# Calculated band gaps for crystals that contain strontium

This table collects 7 crystals that contain strontium. Their band gaps were calculated with GPAW 26.7.0 at the PBE level. Structure relaxation was done in an earlier step, using PBEsol. The mean atomic mass column needs no calculation of its own, since the formula fixes it. As is usual for PBE, the calculated band gaps are likely somewhat smaller than measured ones.

```
crystal,structure,band gap (eV),mean atomic mass (u)
SrCa2Hg3,P-3m1,0.0,128
BaSrPt2P2,P-3m1,0.0,113
SrSnO2,P2_1/c,1.6,60
Sr2HfSnO6,P4/m,3.6,57
Sr6GaN5,P6_3/mcm,0.3,55
BaSrTi2O6,P4/mmm,1.9,42
SrTiO3,cubic perovskite,1.9,37
```

Crystals with a larger band gap tend to have a lower mean atomic mass, though not in every case. An example that goes the other way: the band gap of Sr2HfSnO6 (3.6 eV) is larger than that of BaSrTi2O6 (1.9 eV), and still Sr2HfSnO6 has a higher mean atomic mass, 57 u compared with 42 u. Averaged over the 4 crystals that contain oxygen, the band gap is 2.2 eV. For the remaining crystals it is 0.1 eV.